This table collects calculated density and volume per atom for 11 crystals of space group Fmm2. The method throughout is PET-OMat-S, and the program is UPET. The mean atomic mass is given from the formula of each crystal. No calculation of the structure enters it.

```
crystal       density (g/cm³)  volume per atom (Å³)  mean atomic mass (u)
Nb2W4Mo                  14.5                  16.6                 145.3
Zr4Hf8Al3Ga               9.6                  21.0                 121.5
Cs4Ge3S3                  3.7                  38.4                  84.6
Cr2Fe2Ni                  8.0                  11.3                  54.9
Cs4Si3S3                  3.2                  36.9                  71.2
NiCuIr                   13.5                  12.9                 104.8
PtRu7                    13.4                  14.0                 112.8
Ag2HgSnSe2S2              5.8                  27.2                  94.6
Fe4Te3Se                  6.5                  21.9                  85.6
Cs4Sn3S3                  3.8                  43.0                  98.4
TaW2Mo2                  15.0                  16.4                 148.1
```

The largest volume per atom in the table belongs to Cs4Sn3S3 (43.0 Å³). The smallest volume per atom belongs to Cr2Fe2Ni (11.3 Å³). Broadly, the volume per atom moves against the density: a higher density mostly goes with a smaller volume per atom. Compare Nb2W4Mo with Cr2Fe2Ni: the density of Nb2W4Mo is higher (14.5 g/cm³ against 8.0 g/cm³), while its volume per atom is larger (16.6 Å³ against 11.3 Å³). This runs against the tendency. Nb2W4Mo has more volume per atom than Cr2Fe2Ni and is still denser. The heavier atoms of Nb2W4Mo, with a mean mass of 145.3 u compared with 54.9 u, account for this, since density is mean atomic mass divided by volume per atom. The values Cs4Si3S3 36.9 Å³, Cs4Ge3S3 38.4 Å³, Cs4Sn3S3 43.0 Å³ show the volume per atom increasing steadily as one element is replaced by the next heavier member of its group. Averaged over the 3 crystals that contain caesium, the volume per atom is 39.4 Å³, compared with 17.7 Å³ for the rest.